### Density, maximum atomic spin moment and mean nearest-neighbour distance for crystals of space group R-3

Each row holds one of 7 crystals of space group R-3. The columns give the density, maximum atomic spin moment and mean nearest-neighbour distance, calculated with r2SCAN in VASP.

```
crystal,density (g/cm³),max. spin moment of an atom (μB),mean nearest-neighbour distance (Å)
NiSnO3,6.73,1.7,2.040
La2ScFeO6,6.19,4.1,2.096
MnSnO3,6.10,4.5,2.063
TiMnO3,4.65,4.4,1.927
Sc2MnFeO6,4.61,3.7,1.960
SrSc2FeO6,4.37,1.9,1.996
VCrF6,3.79,2.9,1.919
```

As a rule, a higher density comes with a larger mean nearest-neighbour distance. The trend is clear but not strict. TiMnO3 and SrSc2FeO6 go against this tendency. TiMnO3 has the higher density of the two (4.65 g/cm³ against 4.37 g/cm³). Yet its mean nearest-neighbour distance is smaller (1.927 Å against 1.996 Å). The highest density in the table belongs to NiSnO3, at 6.73 g/cm³. The lowest belongs to VCrF6, at 3.79 g/cm³.